**Outward shift of the neighbours and gap between filled and empty levels for point defects in crystals that contain germanium**

Listed here are 11 point defects in crystals that contain germanium with their outward shift of the neighbours and gap between filled and empty levels. I obtained every value from PBEsol calculations run in the unnamed code.

| crystal | crystal structure | defect | mean outward shift of neighbours (Å) | gap between filled and empty levels (eV) |
|---|---|---|---|---|
| SiGe13 | R3m | Ge vacancy (site 2 of 13), cell of 41 atoms | -0.45 | 0.0 |
| SiGe | Cm | Ge vacancy (site 3 of 5), cell of 29 atoms | -0.36 | 0.0 |
| Si2GeSnO8 | P1 | O vacancy (site 2 of 8), cell of 23 atoms | -0.14 | 3.5 |
| Si5GeN8 | Pm | N vacancy (site 5 of 8), cell of 27 atoms | -0.13 | 0.0 |
| SiGe4SnN8 | I-4 | Si-on-Ge antisite, cell of 28 atoms | -0.09 | 1.7 |
| SiGeSn2O8 | P2/m | Si-on-Ge antisite, cell of 48 atoms | -0.08 | 1.5 |
| CuIrGeS4 | Imma | Ge vacancy, cell of 27 atoms | -0.01 | 0.0 |
| Si3Ge3N8 | C2 | Ge vacancy (site 2 of 2), cell of 27 atoms | 0.07 | 0.0 |
| SiGeSnN4 | Pm | Sn-on-Ge antisite (site 1 of 2), cell of 28 atoms | 0.14 | 1.3 |
| Si2Ge | P3m1 | Si vacancy (site 6 of 8), cell of 47 atoms | 0.18 | 0.2 |
| Ge3N4 | Fd-3m | Ge vacancy (4-fold site), cell of 27 atoms | 0.28 | 0.3 |

Among the 4 entries that contain tin, the gap between filled and empty levels averages 2.0 eV. The remaining crystals average 0.1 eV. I see no clear relation between gap between filled and empty levels and outward shift of the neighbours in this table.